We calculated the elastic constant C44 and lattice parameter c for 12 crystals of the CdI2 type with PET-OMat-S+D3(BJ) in UPET 0.3.1, and the results are listed below.

| crystal | C44 (GPa) | c (Å) |
|---|---|---|
| VCl2 | 4.9 | 5.56 |
| MgBr2 | 5.3 | 6.24 |
| MgI2 | 5.9 | 6.82 |
| SnSe2 | 7.7 | 6.02 |
| SiO2 | 8.9 | 4.46 |
| VI2 | 9.6 | 6.46 |
| SnS2 | 9.9 | 5.81 |
| SiS2 | 10.1 | 5.81 |
| SiSe2 | 13.0 | 6.12 |
| ZrS2 | 14.1 | 5.70 |
| HfS2 | 14.2 | 5.73 |
| ZrSe2 | 19.1 | 6.03 |

Of all the crystals in the table, ZrSe2 has the highest elastic constant C44, 19.1 GPa, and VCl2 has the lowest, 4.9 GPa. For this set of crystals, there is no clear link between the lattice parameter c and the elastic constant C44.